For 8 crystals that contain niobium we have calculated the maximum zone-centre phonon frequency without LO shift and effective hole mass with PBE, using GPAW 26.7.0, and the results are collected in the following table.

| crystal | structure | max. phonon at Γ, no LO shift (cm⁻¹) | hole mass (mₑ) |
|---|---|---|---|
| SrNbAsO6 | P312 | 708.1 | 7.135 |
| LaNbO4 | P-4m2 | 610.9 | 4.127 |
| YNbO4 | P2/c | 767.6 | 1.780 |
| BaNbAsO6 | P312 | 707.0 | 1.643 |
| KNbS3 | R3m | 382.7 | 0.680 |
| NaNbS2 | P6_3/mmc | 406.2 | 0.654 |
| NbBiO4 | Cmmm | 703.8 | 0.377 |
| Ba2NbBiO6 | Fm-3m | 747.4 | 0.353 |

One looks in vain here for a clear link between the effective hole mass and the maximum zone-centre phonon frequency without LO shift. Of all the crystals in the table, YNbO4 has the highest maximum zone-centre phonon frequency without LO shift, 767.6 cm⁻¹, and KNbS3 the lowest, 382.7 cm⁻¹.